### Sulfur-doped crystals that contain antimony and their calculated distance to the site's neighbours and substitution energy

Calculations with PBEsol in VASP give the distance to the site's neighbours and substitution energy listed below for 11 sulfur-doped crystals that contain antimony.

```
crystal      crystal structure                     defect  mean distance to neighbours (Å)  substitution energy (eV)
In2SbN                   P-4m2  S-doped, cell of 32 atoms                           2.7424                     -1.70
In3SbP2                   P3m1  S-doped, cell of 24 atoms                           2.6529                     -0.71
InSb               zinc blende  S-doped, cell of 32 atoms                           2.6926                     -0.40
In6SbAs5                  P3m1  S-doped, cell of 36 atoms                           2.6754                     -0.24
Ga3Sb2As                  P3m1  S-doped, cell of 24 atoms                           2.4936                     -0.20
AlGa3In2Sb6               P3m1  S-doped, cell of 36 atoms                           2.5578                     -0.20
AlInSbP                  P-4m2  S-doped, cell of 32 atoms                           2.4961                     -0.10
InAlSb2                    R3m  S-doped, cell of 28 atoms                           2.5769                      0.01
Ga2SbAs                    R3m  S-doped, cell of 28 atoms                           2.5176                      0.21
AlGaSbP                    R3m  S-doped, cell of 28 atoms                           2.5105                      0.37
ZrCoSb            half-Heusler  S-doped, cell of 24 atoms                           2.5244                      1.04
```

Of all crystals listed, S-doped In2SbN has the largest distance to the site's neighbours (2.7424 Å), while S-doped Ga3Sb2As has the smallest (2.4936 Å). The table shows a tendency for the distance to the site's neighbours to be smaller in crystals whose substitution energy is higher. An exception is found in S-doped ZrCoSb and S-doped Ga3Sb2As: although the substitution energy of S-doped ZrCoSb is higher (1.04 eV against -0.20 eV), its distance to the site's neighbours is larger than that of S-doped Ga3Sb2As (2.5244 Å against 2.4936 Å). The tendency is also not followed by S-doped Ga2SbAs relative to S-doped AlInSbP. At 0.21 eV, the substitution energy of S-doped Ga2SbAs is higher than that of S-doped AlInSbP (-0.10 eV), whereas the distance to the site's neighbours of S-doped Ga2SbAs, at 2.5176 Å, is larger than that of S-doped AlInSbP, at 2.4961 Å. The energies listed are those of neutral defects, with the pure elements as the reservoir for exchanged atoms.